## Table of density, volume per atom and formation energy for crystals that contain cadmium

The table holds calculated density, volume per atom and formation energy. It covers 10 crystals that contain cadmium. The method is PBE, and the program is VASP. Unlike the other columns, the mean atomic mass needs no calculation. It is fixed by the formula.

<table>
<tr><th>crystal</th><th>structure</th><th>mean atomic mass (u)</th><th>density (g/cm³)</th><th>volume per atom (Å³)</th><th>formation energy (eV/atom)</th></tr>
<tr><td>CaCdAg4I2N2</td><td>I4/mmm</td><td>87</td><td>6.99</td><td>20.6</td><td>0.055</td></tr>
<tr><td>HgCdSe2</td><td>Pmn2_1</td><td>118</td><td>6.44</td><td>30.4</td><td>-0.405</td></tr>
<tr><td>Cd2HgTe2Se</td><td>I-4m2</td><td>127</td><td>6.14</td><td>34.2</td><td>-0.400</td></tr>
<tr><td>CaIn10Cd</td><td>P6/mmm</td><td>108</td><td>5.99</td><td>30.1</td><td>0.028</td></tr>
<tr><td>Zn3Cd2SnO6</td><td>P3m1</td><td>53</td><td>5.89</td><td>14.9</td><td>-1.147</td></tr>
<tr><td>Cd4HgTe3S2</td><td>Cm</td><td>110</td><td>5.69</td><td>32.0</td><td>-0.424</td></tr>
<tr><td>In2CdTe2Se2</td><td>Ama2</td><td>108</td><td>5.26</td><td>34.0</td><td>-0.456</td></tr>
<tr><td>Mg2Zn3Cd2Te7</td><td>R3m</td><td>97</td><td>4.92</td><td>32.9</td><td>-0.563</td></tr>
<tr><td>MgCd2TeSe2</td><td>P3m1</td><td>89</td><td>4.75</td><td>31.2</td><td>-0.715</td></tr>
<tr><td>Mg2ZnCdSe4</td><td>Pm</td><td>68</td><td>4.21</td><td>26.8</td><td>-0.949</td></tr>
</table>

The volume per atom ranges from 14.9 Å³ for Zn3Cd2SnO6 to 34.2 Å³ for Cd2HgTe2Se. Where the mean atomic mass is higher, the volume per atom is usually larger too. Compare HgCdSe2 with Mg2Zn3Cd2Te7. The mean atomic mass of HgCdSe2, 118 u, is higher than the 97 u of Mg2Zn3Cd2Te7. The volume per atom of HgCdSe2, 30.4 Å³, is smaller than the 32.9 Å³ of Mg2Zn3Cd2Te7. This goes against the tendency. The mean volume per atom is 32.9 Å³ for the 5 crystals that contain tellurium. For the remaining crystals it is 24.6 Å³. Volumes from PBE tend to be a little too large. As a result, densities tend to be a little too low.